**Maximum atomic spin moment and band gap of crystals of space group R-3 that contain oxygen**

For 7 crystals of space group R-3 that contain oxygen, maximum atomic spin moment and band gap were calculated with PBE using Quantum ESPRESSO 7.5. The results are listed below. All structures had been relaxed with PBEsol before these calculations. The mean atomic mass column is derived from the formula and was not calculated.

```
crystal,max. spin moment of an atom (μB),band gap (eV),mean atomic mass (u)
MgMnO3,2.4,1.9,25
Sc2AlFeO6,3.8,1.0,27
Ti2AlFeO6,3.1,0.4,27
La2AlFeO6,3.7,0.3,46
La2TiFeO6,3.4,0.0,48
BaNi2Bi2O8,0.6,0.0,62
Ba2LaIrO6,0.8,0.0,70
```

The table shows a tendency for band gap to be smaller where mean atomic mass is higher. The 3 crystals that contain lanthanum have a mean band gap of 0.1 eV. The others average 0.8 eV.